Sulfur-doped crystals compared by gap between filled and empty levels and change in volume per atom

This table holds calculated values of gap between filled and empty levels and change in volume per atom for 7 sulfur-doped crystals. The calculations used PBE+D3(BJ) and were run in GPAW 26.7.0.

\begin{tabular}{lrrrr}
\hline
crystal & crystal structure & defect & gap between filled and empty levels (eV) & change in volume (\%) \\
\hline
TiPI & P3m1 & S-doped, cell of 27 atoms & 0.000 & 0.369 \\
NbCl4 & C2/m & S-doped, cell of 30 atoms & 0.294 & 0.207 \\
As4P3Cl3 & Pc & S-doped, cell of 40 atoms & 0.000 & -0.085 \\
Ga4TeSe3 & P3m1 & S-doped, cell of 32 atoms & 0.553 & -0.680 \\
MgBr2 & CdI2 type & S-doped, −0.5\% biaxial strain in the (0001) plane, cell of 27 atoms & 0.618 & -0.789 \\
SiPBr & Ima2 & S-doped, cell of 30 atoms & 0.126 & -1.038 \\
GaInTeSe & P-6m2 & S-doped, cell of 32 atoms & 0.000 & -1.517 \\
\hline
\end{tabular}

At the top of the change in volume per atom range stands S-doped TiPI with 0.369 %. At the bottom stands S-doped GaInTeSe with -1.517 %. We find no clear link between the gap between filled and empty levels and the change in volume per atom for this set of crystals.